Table: density and volume per atom, crystals that contain scandium

Table of density and volume per atom, calculated with CHGNet 0.3.0 in the chgnet package, covering 10 crystals that contain scandium. The mean atomic mass is not a calculated result but follows from the formula.

```
crystal               mean atomic mass (u)  density (g/cm³)  volume per atom (Å³)
ScZn (CsCl type)                     55.17            4.892                18.726
LiScS2 (P-6m2)                       29.00            2.267                21.242
ScAsO4 (I-4)                         30.65            2.305                22.073
Ba2ScNbO6 (Pmm2)                     50.85            5.779                14.611
ScTaV2Re2 (Imm2)                    116.70           11.889                16.299
La2LuScO6 (Pm)                       59.37            6.659                14.806
ScBiO3 (R3m)                         60.39            6.580                15.239
ScTaO4 (P2_1)                        48.32            7.146                11.227
ScNiP (half-Heusler)                 44.87            4.870                15.300
ScGaBi2O6 (R3)                       62.86            7.907                13.201
```

In crystals whose volume per atom is larger, the density is mostly lower. Compare ScTaV2Re2 with Ba2ScNbO6: ScTaV2Re2 has the larger volume per atom (16.299 Å³ against 14.611 Å³) but the higher density (11.889 g/cm³ against 5.779 g/cm³). Why ScTaV2Re2 is denser than Ba2ScNbO6 despite its larger volume per atom: its atoms are heavier on average (116.70 u against 50.85 u). Since density is mass over volume per atom, that accounts for it.